This table collects calculated shear modulus, volume per atom and transverse speed of sound for 13 crystals of space group Cm that contain nitrogen, obtained with PET-OMAD-S in UPET.

| crystal | shear modulus (GPa) | volume per atom (Å³) | transverse speed of sound (km/s) |
|---|---|---|---|
| AlB3N4 | 212.7 | 7.01 | 7.9 |
| B2PN | 178.4 | 8.65 | 7.5 |
| TaNbCN | 165.3 | 10.95 | 3.8 |
| HfNb5C3N3 | 148.6 | 10.98 | 4.0 |
| Zr2HfN3 | 145.8 | 11.60 | 3.9 |
| AlInB3N5 | 145.2 | 8.19 | 5.4 |
| Sc3Ga2InN6 | 115.8 | 10.90 | 4.4 |
| AlGa5N6 | 103.4 | 11.23 | 4.3 |
| AlGa6As5N2 | 46.6 | 18.75 | 2.9 |
| CaMgMo2N6 | 45.3 | 13.83 | 3.3 |
| Ga3InAsN3 | 42.2 | 16.25 | 2.7 |
| GaB2SbN2 | 38.6 | 15.13 | 3.0 |
| Sc2AsN | 22.2 | 18.92 | 2.4 |

Of all entries, Sc2AsN has the largest volume per atom (18.92 Å³) and AlB3N4 the smallest volume per atom (7.01 Å³). A higher transverse speed of sound mostly goes with a smaller volume per atom in this table. Compared with TaNbCN, AlGa5N6 goes against the tendency. Its transverse speed of sound is higher (4.3 km/s against 3.8 km/s), but its volume per atom is larger (11.23 Å³ against 10.95 Å³). Averaged over the 3 crystals that contain arsenic, the volume per atom is 17.97 Å³. The remaining crystals average 10.85 Å³.